For 9 crystals of three elements, the table reports the maximum zone-centre phonon frequency without LO shift, mean nearest-neighbour distance, density and formation energy, computed at the SevenNet-l3i5 level in SevenNet.

| crystal | structure | max. phonon at Γ, no LO shift (cm⁻¹) | mean nearest-neighbour distance (Å) | density (g/cm³) | formation energy (eV/atom) |
|---|---|---|---|---|---|
| AuReO4 | I4_1/a | 898 | 1.88 | 8.1 | -0.9830 |
| HfNb3O8 | P-42m | 628 | 2.04 | 7.3 | -2.5903 |
| MgMn2B2 | Cmmm | 871 | 2.06 | 5.2 | -0.2853 |
| CaTiO3 | cubic perovskite | 554 | 2.11 | 3.8 | -3.0829 |
| HfWC | P3m1 | 530 | 2.16 | 14.6 | -0.4014 |
| CoNi6Pd | P4/mmm | 284 | 2.49 | 9.4 | 0.0278 |
| TiNbCu2 | P2/m | 237 | 2.64 | 7.6 | 0.0292 |
| CrGe2Se3 | Immm | 172 | 2.69 | 5.7 | -0.2091 |
| Eu3Te2S | P-3m1 | 167 | 3.14 | 6.4 | -1.8068 |

AuReO4 shows the highest maximum zone-centre phonon frequency without LO shift in the set, 898 cm⁻¹, while Eu3Te2S shows the lowest, 167 cm⁻¹. Across the table, the maximum zone-centre phonon frequency without LO shift mostly falls as the mean nearest-neighbour distance rises, though not in every case. MgMn2B2 and HfNb3O8 run against the tendency: with a mean nearest-neighbour distance of 2.06 Å against 2.04 Å, MgMn2B2 has the larger mean nearest-neighbour distance, whereas its maximum zone-centre phonon frequency without LO shift, 871 cm⁻¹ against 628 cm⁻¹, is higher. The 3 crystals that contain oxygen have a mean maximum zone-centre phonon frequency without LO shift of 693 cm⁻¹, compared with 377 cm⁻¹ for the others.